Results for crystals that contain gallium: longitudinal speed of sound, Grüneisen parameter and transverse speed of sound

The table below lists the longitudinal speed of sound, Grüneisen parameter and transverse speed of sound of 14 crystals that contain gallium, calculated with PET-OMAD-S in UPET.

| crystal | longitudinal speed of sound (km/s) | Grüneisen parameter at 300 K | transverse speed of sound (km/s) |
|---|---|---|---|
| GaAlN2 (Cm) | 8.37 | 0.72 | 4.7 |
| Al3GaSb4 (I-42m) | 4.33 | 0.37 | 2.5 |
| Ga2CdTe4 (I-4) | 3.02 | 0.65 | 1.8 |
| Ga4SbAs2P (R3m) | 4.59 | 0.71 | 2.6 |
| LiGa2AgTe4 (I-4) | 3.25 | 0.91 | 1.7 |
| GaAl3As4 (I-42m) | 5.31 | 0.48 | 3.0 |
| GaCuTe2 (I-42d) | 3.72 | 0.91 | 1.9 |
| GaIn2N3 (P-3m1) | 6.08 | 2.62 | 3.3 |
| HfGaNi2 (Heusler) | 4.33 | 2.33 | 1.8 |
| GaRh (P2_13) | 4.92 | 2.20 | 2.3 |
| AlGa3P4 (P-43m) | 6.12 | 0.58 | 3.5 |
| Ga2AsP (I-42d) | 5.14 | 0.48 | 2.9 |
| ScAlGa2N4 (Cmmm) | 8.35 | 2.07 | 4.9 |
| Ga2S3 (Cc) | 4.25 | 0.79 | 2.6 |

Comparing the transverse speed of sound with the Grüneisen parameter across the table, no consistent relation emerges. Averaged over the 3 crystals that contain nitrogen, the Grüneisen parameter is 1.80. For the rest of the table the mean is 0.95. Al3GaSb4 shows the smallest Grüneisen parameter (0.37), and GaIn2N3 the largest (2.62).